### Results for films with (11-20) faces: minimum direct gap and ionisation energy

Using VASP, the minimum direct gap and ionisation energy of 7 films with (11-20) faces were calculated with SCAN. The results are tabulated below. The geometries used here were obtained from an earlier relaxation with r2SCAN.

```
crystal,crystal structure,film,minimum direct gap (eV),ionisation energy (eV)
KSn2AsBr2(11-20),P-6m2,6.3 Å,0.43,4.527
InAlSb2(11-20),P3m1,6.7 Å,1.10,5.143
Si4GeSn(11-20),P3m1,"8.1 Å, H-capped",1.42,4.835
NaBeAs(11-20),P6_3/mmc,9.6 Å,1.92,4.758
Cd2TeSe(11-20),P3m1,6.7 Å,1.99,5.832
Cd2HgS3(11-20),P3m1,4.1 Å,2.03,6.054
Al2O3(11-20),R3m,7.5 Å,4.05,6.976
```

Crystals with a higher ionisation energy mostly have a larger minimum direct gap as well. One exception is given by InAlSb2(11-20) and NaBeAs(11-20), with values of ionisation energy of 5.143 eV and 4.758 eV and values of minimum direct gap of 1.10 eV and 1.92 eV. Here the crystal with the higher ionisation energy, InAlSb2(11-20), has the smaller minimum direct gap. The ionisation energy is highest for Al2O3(11-20) and lowest for KSn2AsBr2(11-20), with values of 6.976 eV and 4.527 eV respectively.